**Band gaps across a set of crystals of space group Fm-3m**

What follows is a table of 7 crystals of space group Fm-3m together with their band gaps. The values are not measured but calculated, using LAK as implemented in VASP. It should be said that the structures were not relaxed in these calculations but had been relaxed beforehand with PBEsol. Unlike the other columns, the mean atomic mass requires no calculation of this kind, since it is fixed by the formula alone.

```
crystal     mean atomic mass (u)  band gap (eV)
Ba2CdWO6                    66.7           3.55
Ba2NiMoO6                   52.5           2.12
Li3Sb                       35.6           1.17
Cs2AuAsCl6                  75.0           0.33
In6I3N                     108.4           0.00
Cs2AgAuCl6                  78.3           0.00
Cu6AuPt                     96.7           0.00
```

Comparing the mean atomic mass with the band gap, one finds that a higher mean atomic mass goes with a smaller band gap in most of the table. Compare Ba2CdWO6 and Li3Sb. Although the mean atomic mass of Ba2CdWO6 is higher (66.7 u against 35.6 u), its band gap (3.55 eV) is larger than the 1.17 eV of Li3Sb. A mean band gap of 0.11 eV is found for the 3 crystals that contain gold, and of 1.71 eV for the rest.